For 17 point defects in crystals that contain sulfur, the defect formation energy and outward shift of the neighbours given in the table were obtained from r2SCAN calculations performed with VASP.

```json
[
  {"crystal": "ZnS", "crystal structure": "P6_3mc", "defect": "Zn vacancy (site 2 of 3), cell of 35 atoms", "defect formation energy (eV)": 4.63, "mean outward shift of neighbours (Å)": -0.039},
  {"crystal": "Cu3SbS4", "crystal structure": "I-42m", "defect": "Cu-on-S antisite, cell of 32 atoms", "defect formation energy (eV)": 2.02, "mean outward shift of neighbours (Å)": 0.210},
  {"crystal": "PbSnS2", "crystal structure": "Amm2", "defect": "Pb-on-S antisite (5-fold site), cell of 24 atoms", "defect formation energy (eV)": 2.82, "mean outward shift of neighbours (Å)": 0.070},
  {"crystal": "ReMoTe2S2", "crystal structure": "Imm2", "defect": "S vacancy (next to 2 Mo and 1 Re), cell of 23 atoms", "defect formation energy (eV)": 3.87, "mean outward shift of neighbours (Å)": -0.043},
  {"crystal": "ZnCd5Se3S3", "crystal structure": "P3m1", "defect": "Cd vacancy (site 2 of 5), cell of 35 atoms", "defect formation energy (eV)": 3.74, "mean outward shift of neighbours (Å)": -0.214},
  {"crystal": "Cd6Te2Se3S", "crystal structure": "P3m1", "defect": "Se-on-Cd antisite (site 1 of 6), cell of 36 atoms", "defect formation energy (eV)": 3.70, "mean outward shift of neighbours (Å)": 0.028},
  {"crystal": "CuS2", "crystal structure": "Pa-3", "defect": "Cu vacancy, cell of 23 atoms", "defect formation energy (eV)": 0.49, "mean outward shift of neighbours (Å)": 0.085},
  {"crystal": "Li3PS4", "crystal structure": "I-42m", "defect": "P-on-S antisite, cell of 32 atoms", "defect formation energy (eV)": 2.65, "mean outward shift of neighbours (Å)": 0.035},
  {"crystal": "Zn3Cd3SeS5", "crystal structure": "Cm", "defect": "Zn-on-Cd antisite (next to 4 S), cell of 24 atoms", "defect formation energy (eV)": -0.40, "mean outward shift of neighbours (Å)": -0.147},
  {"crystal": "Sn4Se3S5", "crystal structure": "R3m", "defect": "Se-on-S antisite (site 1 of 3), cell of 24 atoms", "defect formation energy (eV)": 0.14, "mean outward shift of neighbours (Å)": 0.011},
  {"crystal": "Ga2SeS", "crystal structure": "–", "defect": "S-on-Se antisite, sheet, cell of 36 atoms", "defect formation energy (eV)": -0.25, "mean outward shift of neighbours (Å)": -0.028},
  {"crystal": "Na4Ag4Te2SeS", "crystal structure": "I4mm", "defect": "Se-on-Ag antisite, cell of 24 atoms", "defect formation energy (eV)": 1.23, "mean outward shift of neighbours (Å)": 0.019},
  {"crystal": "RuS2", "crystal structure": "Pa-3", "defect": "S-on-Ru antisite, cell of 24 atoms", "defect formation energy (eV)": 7.19, "mean outward shift of neighbours (Å)": 0.155},
  {"crystal": "MgSc2S4", "crystal structure": "spinel", "defect": "Sc vacancy, cell of 27 atoms", "defect formation energy (eV)": 8.68, "mean outward shift of neighbours (Å)": 0.246},
  {"crystal": "ZrSnS4", "crystal structure": "Imma", "defect": "Sn-on-S antisite (next to 2 Sn and 1 Zr), cell of 24 atoms", "defect formation energy (eV)": 0.53, "mean outward shift of neighbours (Å)": 0.087},
  {"crystal": "FeS2", "crystal structure": "Pnnm", "defect": "Fe vacancy, cell of 23 atoms", "defect formation energy (eV)": 2.88, "mean outward shift of neighbours (Å)": 0.058},
  {"crystal": "Nb2PdSe3S3", "crystal structure": "–", "defect": "Se vacancy (site 1 of 3), sheet, cell of 26 atoms", "defect formation energy (eV)": 2.33, "mean outward shift of neighbours (Å)": 0.093}
]
```

The outward shift of the neighbours is largest for the Sc vacancy in MgSc2S4 (0.246 Å) and smallest for the Cd vacancy in ZnCd5Se3S3 (−0.214 Å). The defect formation energy does not follow the outward shift of the neighbours in any evident way across this set. The 3 crystals that contain zinc have a mean outward shift of the neighbours of −0.133 Å, while the remaining ones average 0.073 Å.

Energies of the neutral defects are given relative to the pure elements, with which the atoms are exchanged.